# Crystals of space group Pm: calculated effective hole mass, band gap and formation energy

We compute the effective hole mass, band gap and formation energy of 12 crystals of space group Pm with PBEsol, using the unnamed plane-wave code, and collect the results in the table below. PBEsol usually underestimates band gaps relative to measurement.

| crystal | hole mass (mₑ) | band gap (eV) | formation energy (eV/atom) |
|---|---|---|---|
| Cs4Sn4Br5Cl7 | 2.0 | 2.7 | -1.4330 |
| Cu2SeC2SN2 | 0.5 | 2.0 | 0.2334 |
| Ag2SeC2SN2 | 0.6 | 1.9 | 0.3291 |
| Au2SeC2SN2 | 0.9 | 1.7 | 0.4847 |
| AlGa5As3P3 | 0.2 | 1.1 | -0.3779 |
| Nb3Al3N8 | 1.6 | 1.0 | -0.9556 |
| Al4Ga4As5P3 | 0.2 | 1.0 | -0.4039 |
| Ga7BP8 | 0.3 | 0.9 | -0.3525 |
| Zn2CdHgS4 | 0.3 | 0.8 | -0.5929 |
| Ga10SbAs2P7 | 0.2 | 0.5 | -0.3282 |
| MgGaInSnN4 | 0.4 | 0.5 | -0.3177 |
| CaCdBi4O12 | 2.2 | 0.4 | -1.0666 |

Along the series Cu2SeC2SN2 0.5 mₑ, Ag2SeC2SN2 0.6 mₑ, Au2SeC2SN2 0.9 mₑ, only one element changes, moving down a group, and the effective hole mass rises at each step. Across the table, the formation energy gives no clear indication of the effective hole mass. The 5 crystals that contain gallium have a mean effective hole mass of 0.3 mₑ, and the remaining ones a mean effective hole mass of 1.2 mₑ.